Calculated minimum direct gaps for crystals of three elements

Using Elk 10.4.9 with LDA, the minimum direct gaps were calculated for 14 crystals of three elements, and the results are collected in the table below. Before these calculations, the crystal structures were relaxed with r2SCAN, which is another method. The mean atomic mass is included for comparison. It is found from the formula rather than from the calculations.

| crystal | structure | mean atomic mass (u) | minimum direct gap (eV) |
|---|---|---|---|
| TiSn3S8 | R-3m | 55.04 | 0.48 |
| Ga2AsP | P3m1 | 61.34 | 0.68 |
| AgGaS2 | I-42d | 60.43 | 0.86 |
| MgHF | P4/nmm | 14.77 | 0.95 |
| LuGaO3 | R3m | 58.54 | 1.34 |
| Al4AsP3 | I-42m | 34.47 | 1.42 |
| TiPtSi | half-Heusler | 90.34 | 1.66 |
| KAgBr2 | P-3m1 | 76.69 | 2.05 |
| CaHF | P4/nmm | 20.03 | 2.23 |
| SrHF | P4/nmm | 35.88 | 2.42 |
| HfZnN2 | P3m1 | 67.97 | 2.45 |
| CsLi3S2 | P-3m1 | 36.31 | 2.69 |
| Cs2TeCl6 | Fm-3m | 67.35 | 2.75 |
| YScO3 | R-3 | 36.37 | 4.44 |

No clear tendency links the mean atomic mass to the minimum direct gap in these results.